### Basal-plane product of resistivity and mean free path and Drude plasma energy of crystals of space group R-3m

Here you find 8 crystals of space group R-3m, each with its basal-plane product of resistivity and mean free path and Drude plasma energy. These numbers come from PBEsol calculations run in SIESTA.

| crystal | basal-plane product of resistivity and mean free path (×10⁻¹⁶ Ω m²) | Drude plasma energy (eV) |
|---|---|---|
| CuRh | 4.8 | 7.05 |
| Ti2N | 10.0 | 4.41 |
| NiRu | 4.5 | 7.48 |
| NiCu | 5.8 | 5.44 |
| Ca2N | 21.6 | 2.77 |
| Sb | 76.7 | 2.35 |
| Mg2InN | 14.1 | 5.00 |
| CuPt | 6.5 | 7.14 |

The basal-plane product of resistivity and mean free path and the Drude plasma energy tend to move in opposite directions: where the basal-plane product of resistivity and mean free path is larger, the Drude plasma energy is usually lower. An exception: Mg2InN has a basal-plane product of resistivity and mean free path of 14.1 ×10⁻¹⁶ Ω m² and Ti2N one of 10.0 ×10⁻¹⁶ Ω m², so the basal-plane product of resistivity and mean free path of Mg2InN is larger. Even so, the Drude plasma energy of Mg2InN (5.00 eV) is higher than that of Ti2N (4.41 eV). Sb has the largest basal-plane product of resistivity and mean free path of all entries (76.7 ×10⁻¹⁶ Ω m²), while NiRu has the smallest (4.5 ×10⁻¹⁶ Ω m²).